Below are 12 crystals of space group I4/mmm. For each, the elastic constant C13, formation energy and bulk modulus are given. The values come from PET-OMat-S calculations in UPET 0.3.1.

\begin{tabular}{lrrr}
\hline
crystal & C13 (GPa) & formation energy (eV/atom) & bulk modulus (GPa) \\
\hline
ZrHf2CN2 & 109.9 & -1.5649 & 241 \\
Fe2PdPt5 & 159.0 & -0.2036 & 195 \\
MgFe2B2 & 97.5 & -0.1719 & 182 \\
Al2FeNi5 & 147.9 & -0.3680 & 165 \\
Zn2AlCo3 & 132.1 & -0.1839 & 162 \\
Fe4Ni & 119.7 & 0.0254 & 143 \\
ScPd7As2 & 117.8 & -0.5860 & 135 \\
TiNbAl2 & 88.1 & -0.3917 & 129 \\
GdGa8Ru4 & 91.9 & -0.3373 & 128 \\
ScAl8Co4 & 55.5 & -0.5105 & 128 \\
Ga2In3 & 33.5 & 0.0181 & 37 \\
Na5Cd2As3 & 18.9 & -0.3385 & 30 \\
\hline
\end{tabular}

The bulk modulus and the elastic constant C13 tend to rise together. A higher bulk modulus usually comes with a higher elastic constant C13. Compare ZrHf2CN2 and Al2FeNi5. The bulk modulus of ZrHf2CN2 is higher: 241 GPa against 165 GPa. But its elastic constant C13 is lower: 109.9 GPa against 147.9 GPa. MgFe2B2 and Fe4Ni form a further exception. With 182 GPa, MgFe2B2 has a higher bulk modulus than Fe4Ni with 143 GPa. But the elastic constant C13 of MgFe2B2 is lower: 97.5 GPa for MgFe2B2, 119.7 GPa for Fe4Ni. The bulk modulus is highest for ZrHf2CN2, 241 GPa, and lowest for Na5Cd2As3, 30 GPa.